## Calculated lattice parameter c and band gap of crystals of space group Pna2_1 that contain nitrogen

This table holds calculated lattice parameter c and band gap of 8 crystals of space group Pna2_1 that contain nitrogen. Method: LDA, program: VASP 6.6.1. Mean atomic masses come from the formulas, not from the calculations.

```
crystal	mean atomic mass (u)	c (Å)	band gap (eV)
ScInN2	46.9	5.43	2.109
MgGeN2	31.2	5.13	2.970
MgSiN2	20.1	4.96	4.311
ZnSnN2	53.0	5.42	0.260
ScBN2	20.9	4.56	1.742
ZnSiN2	30.4	4.99	3.681
ZnGeN2	41.5	5.15	2.044
ScGaN2	35.7	5.06	3.142
```

The mean atomic mass and the lattice parameter c tend to rise together: a higher mean atomic mass mostly comes with a larger lattice parameter c. Compare ZnSnN2 and ScInN2: the mean atomic mass is higher for ZnSnN2 (53.0 u, against 46.9 u), but the lattice parameter c is smaller (5.42 Å, against 5.43 Å). The largest lattice parameter c belongs to ScInN2 (5.43 Å), the smallest to ScBN2 (4.56 Å).